Here you will find 12 crystals of space group I4/mmm, each with its density of states near the Fermi level and Fermi velocity. None of these values are measured. They come from r2SCAN calculations run in Quantum ESPRESSO. Before these calculations, all structures had been relaxed with PBEsol.

```
crystal,DOS within 0.2 eV of the Fermi level (states/eV per atom),mean Fermi velocity (×10⁵ m/s)
Au,0.27,14.48
LaC2,0.28,8.63
Cu,0.29,11.59
TaW2,0.37,8.10
TaMo2,0.39,8.26
LaSi2,0.40,7.53
WMo2,0.51,7.66
Fe2PdPt,0.56,5.06
Co2W,0.73,2.76
Al2Mo,0.85,3.26
Ta2W,0.90,5.45
Ti2W,1.58,2.83
```

The highest density of states near the Fermi level here is that of Ti2W, 1.58 states/eV per atom, and the lowest is that of Au, 0.27 states/eV per atom. Across the table, a higher density of states near the Fermi level tends to go with a lower Fermi velocity. Compare Ta2W with Co2W. Although Ta2W has the higher density of states near the Fermi level (0.90 states/eV per atom, against 0.73 states/eV per atom), its Fermi velocity of 5.45 ×10⁵ m/s is higher than the 2.76 ×10⁵ m/s of Co2W. The 5 crystals that contain tungsten have a mean density of states near the Fermi level of 0.82 states/eV per atom. The others have a mean of 0.43 states/eV per atom.